10 films with (11-20) faces that contain phosphorus. Columns: electron affinity and ionisation energy. Values calculated with PBE+D3, run in CP2K 2026.2. Before the runs, all structures had been relaxed with PBE.

```
crystal             crystal structure    film  electron affinity (eV)  ionisation energy (eV)
ZnSiAsP(11-20)                    R3m   5.8 Å                     4.9                    5.01
Ga2AsP(11-20)                     R3m   6.0 Å                     4.8                    5.25
Ga5SbAs2P2(11-20)                 R3m   6.1 Å                     4.7                    5.07
Ga4SbAsP2(11-20)                  R3m   6.1 Å                     4.7                    4.99
GaP(11-20)                   wurtzite   5.8 Å                     4.5                    5.67
Al3Ga2As2P3(11-20)                R3m   7.9 Å                     4.3                    5.53
Al5As4P(11-20)                    R3m   8.0 Å                     4.1                    5.35
GaInSbP(11-20)                    R3m   4.3 Å                     3.7                    5.27
CaGa2P2(11-20)               P6_3/mmc   7.7 Å                     3.6                    3.65
K4ZnP2(11-20)                    R-3m  11.3 Å                     2.2                    2.70
```

Of all entries, ZnSiAsP(11-20) has the largest electron affinity and K4ZnP2(11-20) the smallest (4.9 eV and 2.2 eV). Electron affinity and ionisation energy show no consistent trend here. Crystals that contain arsenic: 6, mean electron affinity 4.6 eV. All others: mean 3.5 eV.